Films that contain nickel: density of states near the Fermi level and mean nearest-neighbour distance

The table lists the density of states near the Fermi level and mean nearest-neighbour distance of 15 films that contain nickel, all calculated with PBE in CP2K 2026.2.

```
crystal             crystal structure                     film  DOS within 0.2 eV of the Fermi level (states/eV per atom)  mean nearest-neighbour distance (Å)
CoNi2IrSi2Ge2(001)                  –   9 Å, Ir at the surface                                                      0.344                               2.3473
LaNi2As2(100)                  P4/nmm                    6.4 Å                                                      0.690                               2.5135
NiSiGe(110)              half-Heusler                    7.8 Å                                                      0.282                               2.3912
ZrNi(001)                        Cmcm                    8.0 Å                                                      0.952                               2.5760
NiPtRu2(110)                     P4mm                    7.6 Å                                                      1.371                               2.5437
AlNi2Cu(101)                        –   8 Å, Al at the surface                                                      0.711                               2.4405
Ni4Si3Ge(001)                       –  11 Å, Ge at the surface                                                      0.401                               2.2947
ZnNi(110)                      P4/mmm                    7.7 Å                                                      0.491                               2.4887
Al2NiCu(110)                   P4/mmm                    8.2 Å                                                      0.379                               2.4937
Ni2Mo(001)                       Immm                   11.4 Å                                                      1.089                               2.5425
AlNiPdBi(100)                  Pmn2_1                   12.5 Å                                                      0.490                               2.5494
Ni3Si2Ge(001)                       –   8 Å, Ge at the surface                                                      0.396                               2.2992
Ni3Sn4(001)                      C2/m                   10.2 Å                                                      0.663                               2.5965
NiRhRu2(100)                        –   8 Å, Rh at the surface                                                      1.501                               2.5736
NiPtW(010)                       Imm2                    5.6 Å                                                      1.462                               2.5999
```

As a rule, the crystals with the higher density of states near the Fermi level also show the larger mean nearest-neighbour distance. One exception involves NiPtRu2(110) and Ni3Sn4(001). Although NiPtRu2(110) has the higher density of states near the Fermi level, with 1.371 states/eV per atom against 0.663 states/eV per atom, its mean nearest-neighbour distance of 2.5437 Å is smaller than that of Ni3Sn4(001), 2.5965 Å. A further exception involves AlNi2Cu(101) and AlNiPdBi(100). The density of states near the Fermi level of AlNi2Cu(101) is higher than that of AlNiPdBi(100) (0.711 states/eV per atom versus 0.490 states/eV per atom), but the mean nearest-neighbour distance of AlNi2Cu(101), at 2.4405 Å, is smaller than the 2.5494 Å of AlNiPdBi(100). The 4 crystals that contain germanium have a mean density of states near the Fermi level of 0.356 states/eV per atom, the others one of 0.891 states/eV per atom.